### The band gap, ionisation energy and electron affinity of films with (010) faces

The table below lists the band gap, ionisation energy and electron affinity of 11 films with (010) faces, all calculated with PBEsol in SIESTA. Structural relaxation was done separately, with r2SCAN, before the properties were calculated.

| crystal | crystal structure | film | band gap (eV) | ionisation energy (eV) | electron affinity (eV) |
|---|---|---|---|---|---|
| BaZnF4(010) | Cmc2_1 | 7.3 Å | 4.9 | 7.24 | 2.34 |
| HfO2(010) | Pca2_1 | 5.0 Å | 3.6 | 7.12 | 3.56 |
| ScAlN2(010) | Cm | 15.2 Å | 2.7 | 4.27 | 1.60 |
| BaSnS2(010) | P2_1/c | 6.0 Å | 2.1 | 3.76 | 1.69 |
| Zn2CdHg2Te5(010) | Imm2 | 4.5 Å | 1.9 | 5.12 | 3.21 |
| ScInN2(010) | Pmc2_1 | 12.2 Å | 1.2 | 5.16 | 3.94 |
| Na2HfZnO4(010) | C2/m | 4.7 Å | 1.2 | 3.72 | 2.53 |
| ZrHfSe4(010) | P2_1/m | 7.9 Å | 0.8 | 5.18 | 4.34 |
| ZnHg2Te3(010) | Imm2 | 20.0 Å | 0.6 | 4.93 | 4.34 |
| Ga2InSb3(010) | Imm2 | 20.2 Å | 0.4 | 4.39 | 3.98 |
| Cu2GeS3(010) | Imm2 | 5.5 Å | 0.1 | 4.99 | 4.84 |

The electron affinity and the band gap tend to move in opposite directions: most crystals with a larger electron affinity have a smaller band gap. Not every pair follows this rule. With 2.34 eV against 1.60 eV, BaZnF4(010) has a larger electron affinity than ScAlN2(010), but its band gap is larger: 4.9 eV compared with 2.7 eV. HfO2(010) also departs from the tendency. Its electron affinity of 3.56 eV is larger than the 1.69 eV of BaSnS2(010), yet its band gap, 3.6 eV, is larger than that of BaSnS2(010), which is 2.1 eV. Of all the entries, ScAlN2(010) shows the smallest electron affinity and Cu2GeS3(010) the largest, with values of 1.60 eV and 4.84 eV respectively.